The table below lists the Poisson's ratio, Debye temperature and density of 8 crystals of space group Cmmm, calculated with PBEsol in VASP.

| crystal | Poisson's ratio | elastic Debye temperature (K) | density (g/cm³) |
|---|---|---|---|
| ZnPd3 | 0.3569 | 316.7 | 11.2 |
| TiRu2 | 0.3623 | 382.6 | 9.9 |
| Bi4TeSeO4 | 0.3052 | 245.1 | 9.6 |
| Al3Ni2Ru | 0.3173 | 491.6 | 6.8 |
| ScSbO4 | 0.2869 | 604.2 | 5.4 |
| ScAsO4 | 0.2748 | 706.4 | 4.8 |
| MgCdF4 | 0.3510 | 372.9 | 4.5 |
| ScPO4 | 0.2641 | 873.0 | 4.1 |

Of the crystals in the table, TiRu2 has the highest Poisson's ratio, at 0.3623, and ScPO4 has the lowest, at 0.2641. On the whole, the Poisson's ratio follows the density. Where the density is higher, the Poisson's ratio is usually higher too. Compare Bi4TeSeO4 with MgCdF4. The former has the higher density, 9.6 g/cm³ against 4.5 g/cm³, but its Poisson's ratio is lower, 0.3052 against 0.3510.